For 7 crystals that contain oxygen I calculated the minimum direct gap and maximum zone-centre phonon frequency without LO shift with revPBE in the unnamed code. The results are in the table that follows. The column with the mean atomic mass comes from the formula alone.

| crystal | structure | mean atomic mass (u) | minimum direct gap (eV) | max. phonon at Γ, no LO shift (cm⁻¹) |
|---|---|---|---|---|
| HfO2 | P4_2/nmc | 70 | 4.78 | 638.30 |
| BaBe3O4 | P-62c | 29 | 4.52 | 907.19 |
| HfO2 | Pbca | 70 | 4.04 | 745.47 |
| HfO2 | fluorite | 70 | 3.79 | 555.13 |
| Ta2O5 | Cmmm | 63 | 2.84 | 812.55 |
| TiO2 | P4_2/mnm | 27 | 1.87 | 755.34 |
| SnO2 | P4_2/nmc | 50 | 0.77 | 671.77 |

BaBe3O4 has the highest maximum zone-centre phonon frequency without LO shift in the table, at 907.19 cm⁻¹, and HfO2 (fluorite) the lowest maximum zone-centre phonon frequency without LO shift, at 555.13 cm⁻¹. The data show an inverse link between maximum zone-centre phonon frequency without LO shift and mean atomic mass, although some crystals may not follow it. Not every crystal fits. Compared with TiO2, BaBe3O4 has a higher maximum zone-centre phonon frequency without LO shift (907.19 cm⁻¹ versus 755.34 cm⁻¹) but a higher mean atomic mass (29 u versus 27 u). With values of 745.47 cm⁻¹ and 755.34 cm⁻¹, HfO2 (Pbca) and TiO2 are almost equal in maximum zone-centre phonon frequency without LO shift, yet their mean atomic mass differs clearly: 70 u against 27 u. Mean maximum zone-centre phonon frequency without LO shift: 646.30 cm⁻¹ for the 3 crystals that contain hafnium, 786.71 cm⁻¹ for the others.